**Data for point defects in crystals that contain magnesium: change in volume per atom and substitution energy**

In the table below, 11 point defects in crystals that contain magnesium are listed together with their change in volume per atom and substitution energy, which were calculated with SevenNet-l3i5 using SevenNet 0.13.0.

| crystal | crystal structure | defect | change in volume (%) | substitution energy (eV) |
|---|---|---|---|---|
| MgZn3O4 | P3m1 | Cl-doped, cell of 32 atoms | 3.66 | 2.001 |
| Sr2MgB2S6 | C2/m | N-doped, cell of 33 atoms | -1.71 | 1.180 |
| MgSiN2 | R-3m | Li-doped, cell of 28 atoms | -1.86 | 0.842 |
| Mg3H3N | Pm-3m | Li-doped, cell of 28 atoms | -0.75 | 0.431 |
| MgB2 | P6/mmm | Zn-doped, cell of 72 atoms | -0.08 | 0.979 |
| Mg3Zn5O8 | P3m1 | Al-doped, cell of 48 atoms | -0.49 | -2.866 |
| MgAl2O4 | R3m | F-doped, cell of 28 atoms | 3.22 | 2.270 |
| MgZn2O3 | Cmc2_1 | Sb-doped, cell of 24 atoms | 3.96 | 4.919 |
| Mg | hcp | Ag-doped, cell of 36 atoms | -1.28 | -0.353 |
| Mg3AlGaO6 | R3m | F-doped, cell of 44 atoms | 1.44 | 1.482 |
| Mg4P2Se | P4/mmm | Te-doped, cell of 28 atoms | 2.69 | 1.348 |

Crystals with a larger change in volume per atom mostly have a higher substitution energy as well. This does not hold for Al-doped Mg3Zn5O8 and N-doped Sr2MgB2S6. The change in volume per atom of Al-doped Mg3Zn5O8 is larger (-0.49 % against -1.71 %), but its substitution energy is lower (-2.866 eV against 1.180 eV). Ag-doped Mg and Li-doped MgSiN2 constitute a further counterexample. The larger change in volume per atom is obtained for Ag-doped Mg, at -1.28 % compared with -1.86 % for Li-doped MgSiN2. Nevertheless, the substitution energy of Ag-doped Mg (-0.353 eV) is lower than the 0.842 eV calculated for Li-doped MgSiN2. The smallest change in volume per atom is obtained for Li-doped MgSiN2, with -1.86 %, and the largest for Sb-doped MgZn2O3, with 3.96 %. The defects are neutral, and their energies refer to atoms exchanged with the pure elements.